**Crystals that contain tellurium: band gaps**

The table below lists the band gaps of 6 crystals that contain tellurium, calculated with r2SCAN+SOC in the unnamed code. The mean atomic mass column needs no calculation of the crystal. The formula fixes it.

| crystal | structure | band gap (eV) | mean atomic mass (u) |
|---|---|---|---|
| Sb2Te3 | tetradymite | 0.1 | 125.26 |
| MgTe | rock salt | 0.7 | 75.95 |
| K2Te | antifluorite | 2.4 | 68.60 |
| Na2Te | antifluorite | 2.4 | 57.86 |
| TeO2 | P4_12_12 | 3.4 | 53.20 |
| Li2Te | antifluorite | 2.7 | 47.16 |

The largest band gap in the table belongs to TeO2 (3.4 eV), the smallest to Sb2Te3 (0.1 eV). As a rule, the higher the mean atomic mass, the smaller the band gap, though not without exceptions. Not every pair follows this. For TeO2 and Li2Te the mean atomic mass is 53.20 u and 47.16 u, and the band gap is 3.4 eV and 2.7 eV, so TeO2 has the higher mean atomic mass but the larger band gap.